### Crystals that contain silicon and their calculated effective electron mass and band gap

The entries in the table are the effective electron mass and band gap of 11 crystals that contain silicon, computed with PBEsol+D3 in SIESTA 5.4.2. Before these calculations, the structures were relaxed with a different method, PBE. No calculation enters the mean atomic mass. It follows from the formula of each crystal.

```
crystal	electron mass (mₑ)	mean atomic mass (u)	band gap (eV)
SiO2 (P3_121)	0.71	20.03	5.771
MgSiO3 (R32)	0.36	20.08	4.675
Si3Ge2O10 (C2)	0.92	25.97	4.567
Si2GeO6 (C2)	0.73	24.98	4.520
MgSiN2 (Pna2_1)	0.34	20.10	3.989
Si2Ge2SN4O (Cm)	0.50	30.55	3.266
Si3Ge3N8 (R3)	0.37	29.59	2.857
SiGeSN2 (Cm)	0.52	32.16	2.796
Zn4SiGeO8 (I-4)	0.28	35.02	2.224
Si3GeSn2N8 (C2)	0.28	36.17	1.696
Si2GeSn3N8 (Pm)	0.24	42.64	1.048
```

The largest effective electron mass in the table belongs to Si3Ge2O10 (0.92 mₑ), the smallest to Si2GeSn3N8 (0.24 mₑ). On the whole, the effective electron mass is larger where the band gap is larger. MgSiO3 and SiGeSN2 show that the rule can fail. The band gap is larger for MgSiO3 (4.675 eV) than for SiGeSN2 (2.796 eV), whereas the effective electron mass is smaller for MgSiO3 (0.36 mₑ) than for SiGeSN2 (0.52 mₑ). One more exception involves SiO2 and Si3Ge2O10. If we compare the two, the band gap of SiO2 is larger, 5.771 eV against 4.567 eV. Its effective electron mass, however, is smaller: 0.71 mₑ for SiO2 and 0.92 mₑ for Si3Ge2O10. As is usual for PBEsol+D3, the calculated band gaps here are likely to be smaller than the measured ones. Not all of these crystals are necessarily possible to make, and calculations like these do not settle the matter. Some of them exist only on paper.